### Crystals of space group I-42d: effective electron mass and effective hole mass

The table below lists the effective electron mass and effective hole mass of 11 crystals of space group I-42d, all calculated with PBE in VASP.

\begin{tabular}{lrr}
\hline
crystal & electron mass (mₑ) & hole mass (mₑ) \\
\hline
CdBi2S4 & 0.230 & 0.7 \\
MgSiP2 & 0.358 & 0.3 \\
Sc2CdS4 & 0.755 & 0.9 \\
TiSn2N4 & 0.449 & 1.5 \\
Ti2SiN4 & 0.953 & 1.3 \\
BeSnP2 & 0.328 & 0.2 \\
LiGaS2 & 0.357 & 0.6 \\
AgGaS2 & 0.137 & 0.4 \\
Hf2SiN4 & 0.563 & 1.0 \\
ScCuS2 & 1.038 & 1.4 \\
Zr2SiN4 & 0.667 & 1.1 \\
\hline
\end{tabular}

If we compare two crystals, the one with the larger effective hole mass will in most cases also have the larger effective electron mass. CdBi2S4 and MgSiP2 go against the tendency. Although the effective hole mass of CdBi2S4 is larger (0.7 mₑ versus 0.3 mₑ), its effective electron mass is smaller than that of MgSiP2 (0.230 mₑ versus 0.358 mₑ). A clear trend appears in Ti2SiN4 0.953 mₑ, Zr2SiN4 0.667 mₑ, Hf2SiN4 0.563 mₑ: as one element moves down its group, the effective electron mass goes down at each step.